**Calculated longitudinal speed of sound, formation energy, elastic constant C12 and elastic constant C44 for crystals of space group R-3m that contain sulfur**

Calculated quantities: longitudinal speed of sound, formation energy, elastic constant C12 and elastic constant C44. Set: 15 crystals of space group R-3m that contain sulfur. Method: PBEsol. Program: VASP 6.6.1.

```
crystal    longitudinal speed of sound (km/s)  formation energy (eV/atom)  C12 (GPa)  C44 (GPa)
Ni3Pb2S2                                 3.54                       -0.38         58       37.8
RbBiS2                                   3.72                       -0.81         21       26.8
Cs2MgS2O6                                3.80                       -1.92         37       19.6
KBiS2                                    3.92                       -0.83         23       26.8
Sn2TeS                                   3.94                       -0.36         29       50.5
MgPb3S4                                  3.96                       -0.74         42       46.6
Ga2TeS                                   3.96                       -0.28         54       24.1
PbSnS2                                   4.00                       -0.50         30       52.3
NaLaS2                                   4.44                       -1.86         30       21.0
KLaS2                                    4.50                       -1.92         26       22.2
NaSbS2                                   4.65                       -0.68         28       26.9
LiSbS2                                   4.72                       -0.70         33       26.1
Hf2Ni3S2                                 4.87                       -0.62        105       53.4
Zn2SeS                                   5.02                       -0.46         66       45.1
Ge2SeS                                   5.12                       -0.25         29       73.3
```

Crystals with a higher elastic constant C44 mostly have a higher formation energy as well. Compare MgPb3S4 (elastic constant C44 46.6 GPa, formation energy -0.74 eV/atom) with Ga2TeS (elastic constant C44 24.1 GPa, formation energy -0.28 eV/atom). Here the crystal with the higher elastic constant C44 has the lower formation energy.